### Calculated formation energy and volume per atom of crystals of space group I4/mmm that contain selenium

Listed here are 8 crystals of space group I4/mmm that contain selenium with their formation energy and volume per atom. All values were calculated with PBEsol in VASP.

| crystal | formation energy (eV/atom) | volume per atom (Å³) |
|---|---|---|
| Y2SeO2 | -3.17 | 17.2 |
| Ba5Se4O | -2.02 | 33.1 |
| Pb5Se3S2 | -0.54 | 27.4 |
| FeCo8Se4S4 | -0.44 | 14.2 |
| Pb5Te4Se | -0.39 | 32.4 |
| Sn2Pb2Te3Se | -0.34 | 31.2 |
| Sn5Te4Se | -0.31 | 30.2 |
| Ge5Te4Se | -0.10 | 24.9 |

Among these crystals, the highest formation energy belongs to Ge5Te4Se, at -0.10 eV/atom, and the lowest to Y2SeO2, at -3.17 eV/atom. The volume per atom and the formation energy show no clear relation in this table. Split by whether they contain tellurium, the crystals give mean values of formation energy of -0.29 eV/atom for the 4 that do and -1.54 eV/atom for those that do not.